## A table of crystals of 6 elements with their formation energy, effective electron mass, density and effective hole mass

The table below listed the formation energy, effective electron mass, density and effective hole mass of 7 crystals of 6 elements, all calculated with r2SCAN in the unnamed plane-wave code. Calculations of this kind did not show whether all of these crystals can be made, and some of them exist only on paper.

| crystal | formation energy (eV/atom) | electron mass (mₑ) | density (g/cm³) | hole mass (mₑ) |
|---|---|---|---|---|
| Ga2CuAgTe2SeS (P1) | −0.44 | 0.10 | 5.6 | 0.24 |
| Sc3Al3GaIn4BN12 (P3) | −0.91 | 0.22 | 5.1 | 0.76 |
| Sc3Al3Ga2In3BN12 (P3) | −0.95 | 0.25 | 5.0 | 0.80 |
| Sc3Al3Ga3In2BN12 (P3) | −1.02 | 0.26 | 4.8 | 0.78 |
| CsRbPb2IBr2Cl3 (Pmm2) | −1.59 | 0.25 | 4.2 | 0.21 |
| CuAg2Se2C3SN3 (Cm) | 0.24 | 0.53 | 3.4 | 0.67 |
| CuAg2SeC3S2N3 (Cm) | 0.20 | 0.54 | 3.2 | 0.72 |

Of all entries, Ga2CuAgTe2SeS had the highest density (5.6 g/cm³) and CuAg2SeC3S2N3 the lowest density (3.2 g/cm³). As a rule, though not without exceptions, the crystals with the higher density were those with the smaller effective electron mass. This did not hold for Sc3Al3Ga3In2BN12 and CsRbPb2IBr2Cl3. Although the density was higher for Sc3Al3Ga3In2BN12 (4.8 g/cm³) than for CsRbPb2IBr2Cl3 (4.2 g/cm³), the effective electron mass of Sc3Al3Ga3In2BN12 (0.26 mₑ) was larger than that of CsRbPb2IBr2Cl3 (0.25 mₑ). For the 4 entries that contain gallium, the mean density came to 5.1 g/cm³, whereas the other entries gave 3.6 g/cm³.